I ran PBE calculations in GPAW 26.7.0 with local orbitals on 19 films with (110) faces, and the table below collects their density of states near the Fermi level, work function and surface energy.

| crystal | crystal structure | film | DOS within 0.2 eV of the Fermi level (states/eV per atom) | work function (eV) | surface energy (J/m²) |
|---|---|---|---|---|---|
| MnGaCo2(110) | Heusler | 6.1 Å | 0.9 | 4.61 | 2.34 |
| AlCo(110) | CsCl type | 12.1 Å | 0.5 | 4.78 | 2.26 |
| HfNbC2(110) | P4/mmm | 4.6 Å | 0.3 | 3.28 | 1.80 |
| CoRuSi2(110) | P4/mmm | 6.2 Å | 0.4 | 4.92 | 1.27 |
| Ta2RuRe(110) | Heusler | 4.5 Å | 0.7 | 4.43 | 2.58 |
| RuSi(110) | CsCl type | 8.3 Å | 0.4 | 4.91 | 1.67 |
| MgAu(110) | CsCl type | 18.7 Å | 0.3 | 4.14 | 0.97 |
| MgTiCu2(110) | P4/mmm | 4.4 Å | 0.8 | 3.96 | 1.41 |
| Be2B(110) | antifluorite | 9.7 Å | 0.2 | 4.49 | 2.30 |
| ZrC(110) | rock salt | 8.3 Å | 0.4 | 3.52 | 3.33 |
| YCu(110) | CsCl type | 9.8 Å | 0.9 | 3.22 | 1.14 |
| FeCo(110) | CsCl type | 8.0 Å | 0.8 | 4.02 | 2.88 |
| ZrHfN2(110) | P4/mmm | 11.4 Å | 0.3 | 2.37 | 1.53 |
| TlBi(110) | zinc blende | 7.4 Å | 0.2 | 3.97 | 0.23 |
| InAu(110) | P4/mmm | 13.4 Å | 0.4 | 4.27 | 0.42 |
| CoSi2(110) | fluorite | 3.8 Å | 0.7 | 4.50 | 1.65 |
| HfN(110) | rock salt | 9.6 Å | 0.4 | 3.55 | 2.78 |
| Zr2CuOs(110) | P4/mmm | 4.6 Å | 0.9 | 3.85 | 1.67 |
| CuSe2(110) | Pa-3 | 8.7 Å | 0.5 | 4.87 | 0.49 |

In this table, the work function and the surface energy show no clear relation. The largest work function in the table belongs to CoRuSi2(110), at 4.92 eV, and the smallest to ZrHfN2(110), at 2.37 eV.